Calculated density and lattice parameter c for crystals of space group Pmmn

The table below lists the density and lattice parameter c of 12 crystals of space group Pmmn, which I calculated with rVV10 in the unnamed plane-wave code.

| crystal | density (g/cm³) | c (Å) |
|---|---|---|
| Nb2S5 | 2.9 | 5.86 |
| WMoTe4 | 8.2 | 6.23 |
| CdHgO2 | 9.9 | 6.95 |
| CuTe | 6.7 | 7.10 |
| TiClO | 3.3 | 7.47 |
| GaSBr | 4.3 | 7.59 |
| CrClO | 3.6 | 7.68 |
| FeClO | 3.7 | 7.80 |
| VClO | 3.4 | 7.82 |
| CoSBr | 4.7 | 7.83 |
| CrSBr | 4.0 | 7.93 |
| LuSBr | 5.7 | 7.94 |

I get the highest density for CdHgO2, at 9.9 g/cm³, and the lowest density for Nb2S5, at 2.9 g/cm³. There is no clear tendency linking density and lattice parameter c among these entries. I split the table: the 4 crystals that contain chlorine average 3.5 g/cm³ in density, the remaining ones 5.8 g/cm³.